The following table holds calculated values. It gives the minimum optical phonon frequency, density and volume per atom for 10 crystals that contain hafnium. The calculations used SevenNet-0 in SevenNet. The mean atomic mass is not a result of the calculations. It follows from the formula of each crystal.

```json
[
  {"crystal": "Hf3WO8", "structure": "P-4m2", "min. optical phonon at Γ (cm⁻¹)": 20, "mean atomic mass (u)": 71, "density (g/cm³)": 10.6, "volume per atom (Å³)": 11.1},
  {"crystal": "Hf2Co12P7", "structure": "P-6", "min. optical phonon at Γ (cm⁻¹)": -59, "mean atomic mass (u)": 61, "density (g/cm³)": 8.7, "volume per atom (Å³)": 11.6},
  {"crystal": "HfGeO4", "structure": "P-4m2", "min. optical phonon at Γ (cm⁻¹)": -128, "mean atomic mass (u)": 53, "density (g/cm³)": 8.0, "volume per atom (Å³)": 10.9},
  {"crystal": "HfVO4", "structure": "I-4m2", "min. optical phonon at Γ (cm⁻¹)": -232, "mean atomic mass (u)": 49, "density (g/cm³)": 6.3, "volume per atom (Å³)": 12.8},
  {"crystal": "LiHf2AlO6", "structure": "P4/mmm", "min. optical phonon at Γ (cm⁻¹)": -320, "mean atomic mass (u)": 49, "density (g/cm³)": 6.2, "volume per atom (Å³)": 13.1},
  {"crystal": "ZrHf2SnO8", "structure": "P-42m", "min. optical phonon at Γ (cm⁻¹)": -27, "mean atomic mass (u)": 58, "density (g/cm³)": 8.3, "volume per atom (Å³)": 11.5},
  {"crystal": "HfRuPb2O6", "structure": "I4mm", "min. optical phonon at Γ (cm⁻¹)": -66, "mean atomic mass (u)": 79, "density (g/cm³)": 9.6, "volume per atom (Å³)": 13.6},
  {"crystal": "LiHf2GaO6", "structure": "P4/mmm", "min. optical phonon at Γ (cm⁻¹)": -268, "mean atomic mass (u)": 53, "density (g/cm³)": 6.6, "volume per atom (Å³)": 13.3},
  {"crystal": "HfMoCN", "structure": "R3m", "min. optical phonon at Γ (cm⁻¹)": 61, "mean atomic mass (u)": 75, "density (g/cm³)": 11.3, "volume per atom (Å³)": 11.0},
  {"crystal": "Zr2HfSiO8", "structure": "Cm", "min. optical phonon at Γ (cm⁻¹)": -346, "mean atomic mass (u)": 43, "density (g/cm³)": 5.4, "volume per atom (Å³)": 13.3}
]
```

The minimum optical phonon frequency ranges from -346 cm⁻¹ for Zr2HfSiO8 to 61 cm⁻¹ for HfMoCN. Where the minimum optical phonon frequency is higher, the density is usually higher too. ZrHf2SnO8 and HfRuPb2O6 go against this tendency. The minimum optical phonon frequency of ZrHf2SnO8 is higher, at -27 cm⁻¹ against -66 cm⁻¹. Yet its density is lower, at 8.3 g/cm³ against 9.6 g/cm³. A negative number in the phonon table does not describe a real vibration. It stands for an imaginary frequency. An imaginary frequency indicates that this form of the structure is not stable.